Below are 7 crystals that contain copper with their volume per atom and minimum direct gap. All values were calculated in VASP at the N12 level.

```
crystal             volume per atom (Å³)  minimum direct gap (eV)
TiCdCu2Te4 (I-42m)                  28.5                    0.487
MgCu2GeSe4 (I-42m)                  22.4                    0.308
NaCu2SbS4 (I-42m)                   21.3                    0.681
LiCu2SbS4 (I-42m)                   19.7                    0.535
Cu2ZnSnS4 (I-42m)                   19.5                    0.417
ZnCu2GeS4 (I-42m)                   18.2                    0.853
CuBC4N4 (P-43m)                     15.5                    3.572
```

Of all entries, TiCdCu2Te4 shows the largest volume per atom (28.5 Å³) and CuBC4N4 the smallest (15.5 Å³). Most crystals with a larger volume per atom have a smaller minimum direct gap, but the trend is not strict. Compare NaCu2SbS4 with Cu2ZnSnS4: NaCu2SbS4 has the larger volume per atom (21.3 Å³ against 19.5 Å³) but the larger minimum direct gap (0.681 eV against 0.417 eV).